The data cover 7 crystals that contain aluminium. Their mean nearest-neighbour distance, maximum zone-centre phonon frequency without LO shift and minimum direct gap were computed in the unnamed code at the r2SCAN+D3(BJ)-ATM level.

```
crystal             mean nearest-neighbour distance (Å)  max. phonon at Γ, no LO shift (cm⁻¹)  minimum direct gap (eV)
AlN (rock salt)                                   2.014                                476.04                    6.643
ScAlO3 (R-3c)                                     1.907                                779.06                    4.521
LaAlO3 (R-3c)                                     2.023                                774.98                    4.430
AlP (zinc blende)                                 2.365                                444.47                    3.998
AlAgO2 (P6_3/mmc)                                 1.961                                813.04                    3.031
AlAgS2 (P6_3/mmc)                                 2.364                                500.37                    2.245
AlAgSe2 (P6_3/mmc)                                2.483                                397.85                    1.487
```

As a rule, a higher maximum zone-centre phonon frequency without LO shift comes with a smaller mean nearest-neighbour distance. The trend is clear but not strict. Against the trend, the mean nearest-neighbour distance of LaAlO3 is larger than that of AlN, at 2.023 Å against 2.014 Å. This holds although the maximum zone-centre phonon frequency without LO shift of LaAlO3 is higher, at 774.98 cm⁻¹ against 476.04 cm⁻¹. Among these crystals, the maximum zone-centre phonon frequency without LO shift is highest for AlAgO2 (813.04 cm⁻¹). It is lowest for AlAgSe2 (397.85 cm⁻¹).